Table of minimum optical phonon frequency, bulk modulus, mean nearest-neighbour distance and minimum direct gap for crystals of space group Imm2

The table below gives the minimum optical phonon frequency, bulk modulus, mean nearest-neighbour distance and minimum direct gap of 13 crystals of space group Imm2, as calculated with PBE in the unnamed code.

| crystal | min. optical phonon at Γ (cm⁻¹) | bulk modulus (GPa) | mean nearest-neighbour distance (Å) | minimum direct gap (eV) |
|---|---|---|---|---|
| LaYAl2O6 | 18 | 182 | 1.999 | 4.185 |
| Zr3Sn3N8 | 65 | 176 | 2.133 | 0.900 |
| YScInN3 | 113 | 167 | 2.308 | 1.537 |
| Ga5AsP4 | 73 | 73 | 2.392 | 1.216 |
| Al5AsP4 | 90 | 79 | 2.393 | 1.462 |
| Zn5TeSe3S | 46 | 55 | 2.477 | 0.956 |
| Al2GaAs3 | 83 | 65 | 2.481 | 1.210 |
| HfPtSe2S2 | 33 | 37 | 2.485 | 0.533 |
| Al2Ga3SbAs4 | 52 | 59 | 2.513 | 0.371 |
| ScInTeS2 | 24 | 12 | 2.541 | 1.662 |
| In5AsP4 | 49 | 57 | 2.589 | 0.191 |
| ZnCd4Se5 | 35 | 47 | 2.602 | 0.554 |
| ZnCd4Te5 | 30 | 36 | 2.790 | 0.627 |

The bulk modulus ranges from 12 GPa for ScInTeS2 to 182 GPa for LaYAl2O6. In general, a larger mean nearest-neighbour distance is accompanied by a lower bulk modulus, though the relation is not strict.

Compare In5AsP4 and HfPtSe2S2: the mean nearest-neighbour distance is larger for In5AsP4 (2.589 Å against 2.485 Å), whereas the bulk modulus of In5AsP4 is higher (57 GPa against 37 GPa). This does not follow the tendency. Al2Ga3SbAs4 and Zn5TeSe3S also run counter to the general trend: with 2.513 Å against 2.477 Å, Al2Ga3SbAs4 has the larger mean nearest-neighbour distance, while its bulk modulus (59 GPa) is higher than that of Zn5TeSe3S (55 GPa).